# Crystals of space group P6_3/mmc: calculated bulk modulus, elastic constant C13, volume per atom and Young's modulus

The table lists the bulk modulus, elastic constant C13, volume per atom and Young's modulus of 13 crystals of space group P6_3/mmc, which we calculate with PET-OMat-S in UPET 0.3.1.

<table>
<tr><th>crystal</th><th>bulk modulus (GPa)</th><th>C13 (GPa)</th><th>volume per atom (Å³)</th><th>Young's modulus (GPa)</th></tr>
<tr><td>CoCu3</td><td>153.3</td><td>94.3</td><td>11.6</td><td>144.7</td></tr>
<tr><td>Li3P</td><td>39.9</td><td>1.5</td><td>14.6</td><td>81.3</td></tr>
<tr><td>Al</td><td>76.9</td><td>55.4</td><td>16.4</td><td>72.4</td></tr>
<tr><td>MgVAs2</td><td>74.6</td><td>64.3</td><td>18.0</td><td>99.5</td></tr>
<tr><td>NaNbS2</td><td>78.5</td><td>38.0</td><td>18.2</td><td>112.8</td></tr>
<tr><td>ScInCu</td><td>79.6</td><td>43.4</td><td>19.0</td><td>98.3</td></tr>
<tr><td>Li3Sb</td><td>28.0</td><td>0.9</td><td>19.8</td><td>56.3</td></tr>
<tr><td>AlInS3</td><td>77.6</td><td>44.2</td><td>21.1</td><td>85.1</td></tr>
<tr><td>VHI</td><td>38.6</td><td>2.7</td><td>23.4</td><td>25.8</td></tr>
<tr><td>Na3P</td><td>23.9</td><td>6.6</td><td>23.6</td><td>35.9</td></tr>
<tr><td>AlInSe3</td><td>59.7</td><td>35.3</td><td>25.0</td><td>55.2</td></tr>
<tr><td>La2Ge</td><td>49.7</td><td>29.9</td><td>28.4</td><td>48.5</td></tr>
<tr><td>AlInTe3</td><td>40.4</td><td>26.9</td><td>32.5</td><td>17.6</td></tr>
</table>

Crystals with a higher Young's modulus mostly have a smaller volume per atom. NaNbS2 and Li3P go against this tendency: NaNbS2 has the higher Young's modulus (112.8 GPa against 81.3 GPa), yet its volume per atom is larger, 18.2 Å³ against 14.6 Å³. Down the group, the Young's modulus drops step by step: AlInS3 85.1 GPa, AlInSe3 55.2 GPa, AlInTe3 17.6 GPa.